**Computed work function and density of states near the Fermi level across films with (10-10) faces that contain nitrogen**

Below are 13 films with (10-10) faces that contain nitrogen. For each, the table gives work function and density of states near the Fermi level, calculated with r2SCAN in the unnamed plane-wave code.

```
crystal            crystal structure                    film  work function (eV)  DOS within 0.2 eV of the Fermi level (states/eV per atom)
MgSc2N(10-10)               P6_3/mmc                  11.1 Å                3.11                                                      0.825
TiMoN2(10-10)                      –   7 Å, N at the surface                4.31                                                      0.555
Zr4S3N(10-10)                      –  12 Å, N at the surface                2.87                                                      0.468
Ti3Mo3C2N4(10-10)                  –   7 Å, C at the surface                4.42                                                      0.454
ZrTi2N3(10-10)                 P-3m1                   8.0 Å                4.04                                                      0.452
MoN(10-10)                  P6_3/mmc                   5.0 Å                4.47                                                      0.446
ZrN(10-10)                 NiAs type                  11.1 Å                3.60                                                      0.380
HfN(10-10)                 NiAs type                  10.8 Å                3.94                                                      0.360
YZrN2(10-10)                    R-3m                   9.5 Å                3.71                                                      0.350
ZrTa2N3(10-10)                 P-62m                   9.2 Å                4.86                                                      0.339
Zr2TiN3(10-10)                     –  8 Å, Ti at the surface                3.21                                                      0.324
Zr2TaN3(10-10)                     –  8 Å, Ta at the surface                3.85                                                      0.241
Nb2N3(10-10)                   P-3m1                   7.8 Å                3.73                                                      0.222
```

The highest density of states near the Fermi level belongs to MgSc2N(10-10) (0.825 states/eV per atom). The lowest density of states near the Fermi level belongs to Nb2N3(10-10) (0.222 states/eV per atom). Density of states near the Fermi level and work function do not follow each other in any clear way in this set.